For 8 crystals of two elements, we calculated the band gaps with HSE06, using PySCF. The results are collected in the table below. We did not relax the structures with the same method: that step was done with PBEsol. Unlike the other columns, the mean atomic mass is simply worked out from the formula.

```
crystal     structure  band gap (eV)  mean atomic mass (u)
RuGe        CsCl type           0.00                  86.8
GeSe         wurtzite           1.05                  75.8
SnO2           rutile           2.34                  50.2
SiO2           rutile           7.30                  20.0
GeO2           rutile           3.16                  34.9
SiGe3            C2/m           0.48                  61.5
AgCl        rock salt           1.76                  71.7
Rb2S     antifluorite           3.02                  67.7
```

As a rule, the band gap tends to be smaller where the mean atomic mass is higher. Compare AgCl and SiGe3: AgCl has a higher mean atomic mass, 71.7 u against 61.5 u, and still its band gap of 1.76 eV is larger than the 0.48 eV of SiGe3. For SiO2 7.30 eV, GeO2 3.16 eV, SnO2 2.34 eV, where one element moves down a group, the band gap falls at every step. Averaged over the 3 crystals that contain oxygen, the band gap is 4.27 eV. For the rest it is 1.26 eV. The band gap ranges from 0.00 eV for RuGe to 7.30 eV for SiO2.